The following table contains calculated values of formation energy, density and minimum direct gap for 12 crystals of four elements. The calculations were carried out in SIESTA 5.4.2 with optB88-vdW. The mean atomic mass is not calculated in the same way as the other columns. It is obtained from the formula alone.

| crystal | structure | formation energy (eV/atom) | density (g/cm³) | mean atomic mass (u) | minimum direct gap (eV) |
|---|---|---|---|---|---|
| ScSbTe2Se | R3m | −0.8483 | 5.644 | 100.18 | 0.402 |
| CdPbPF | P4/nmm | −0.9545 | 7.391 | 92.40 | 1.063 |
| Ga2In2Se3S | P3m1 | −0.6009 | 4.795 | 79.76 | 0.311 |
| GeBiSbS4 | Cm | −0.5238 | 5.124 | 75.94 | 0.331 |
| LaTaN2O | Fmmm | −2.3769 | 9.049 | 72.77 | 0.787 |
| ZnCdSeS | R3m | −0.7238 | 4.818 | 72.21 | 0.569 |
| ZnBeTeSe | P3m1 | −0.5003 | 5.033 | 70.24 | 1.505 |
| Ba2ZrPbO6 | I4/m | −2.8494 | 7.044 | 66.91 | 1.514 |
| Mg4CdSe2S3 | R3m | −1.4268 | 3.052 | 46.38 | 2.176 |
| ZrHfGe2O8 | I-4 | −2.8052 | 7.016 | 45.25 | 3.762 |
| Na2TaNbO6 | P4/mmm | −2.9604 | 5.517 | 41.58 | 1.899 |
| KScZr2O6 | P4/mmm | −3.3272 | 4.399 | 36.25 | 2.000 |

The highest formation energy in the table is found for ZnBeTeSe (−0.5003 eV/atom), and the lowest formation energy for KScZr2O6 (−3.3272 eV/atom). A larger minimum direct gap mostly goes with a lower formation energy in this table, but not in every case. An exception to this tendency is formed by ZnBeTeSe and ScSbTe2Se. The minimum direct gap of ZnBeTeSe is larger (1.505 eV against 0.402 eV), yet its formation energy (−0.5003 eV/atom) is higher than that of ScSbTe2Se (−0.8483 eV/atom). Clearly different values of formation energy are obtained for ZnBeTeSe (−0.5003 eV/atom) and Ba2ZrPbO6 (−2.8494 eV/atom), even though their minimum direct gap is nearly the same (1.505 eV and 1.514 eV). The 5 crystals that contain oxygen have a mean formation energy of −2.8638 eV/atom. For the others, a mean of −0.7969 eV/atom is found.

Calculations like these are not able to show that every one of these crystals can be made. A number of them exist only on paper.